## Crystals of three elements: maximum zone-centre phonon frequency without LO shift and elastic constant C12

This table contains calculated values of maximum zone-centre phonon frequency without LO shift and elastic constant C12 for 13 crystals of three elements. The calculations used r2SCAN+D3(BJ)-ATM and were carried out in the unnamed plane-wave code.

| crystal | max. phonon at Γ, no LO shift (cm⁻¹) | C12 (GPa) |
|---|---|---|
| TiSiO4 (F-43m) | 1099 | 110.4 |
| TiSiO4 (P-42_1m) | 887 | 204.4 |
| ScAlO3 (R3c) | 727 | 185.2 |
| TaNbN2 (P-6m2) | 674 | 230.8 |
| LiAuO (I4/mmm) | 583 | 89.8 |
| Sc4InN5 (I4/m) | 566 | 114.1 |
| Al3AsP2 (P3m1) | 449 | 54.9 |
| Al2SbAs (P3m1) | 380 | 39.4 |
| Al3Sb2As (P3m1) | 367 | 41.0 |
| GeSeS (P3m1) | 364 | 42.6 |
| MoTeSe (R3m) | 323 | 37.5 |
| TiAl2Ag (P4/mmm) | 304 | 50.4 |
| ZnCdSe2 (P-4m2) | 202 | 32.5 |

The largest value of elastic constant C12 is found for TaNbN2, the smallest for ZnCdSe2. The two values are 230.8 GPa and 32.5 GPa. On the whole, elastic constant C12 follows maximum zone-centre phonon frequency without LO shift. Entries with a higher maximum zone-centre phonon frequency without LO shift mostly show a higher elastic constant C12.

Compare TiSiO4 (F-43m) (maximum zone-centre phonon frequency without LO shift 1099 cm⁻¹, elastic constant C12 110.4 GPa) with TaNbN2 (maximum zone-centre phonon frequency without LO shift 674 cm⁻¹, elastic constant C12 230.8 GPa). Here the crystal with the higher maximum zone-centre phonon frequency without LO shift has the lower elastic constant C12. The 4 crystals that contain oxygen have a mean elastic constant C12 of 147.4 GPa. The others have a mean of 71.5 GPa.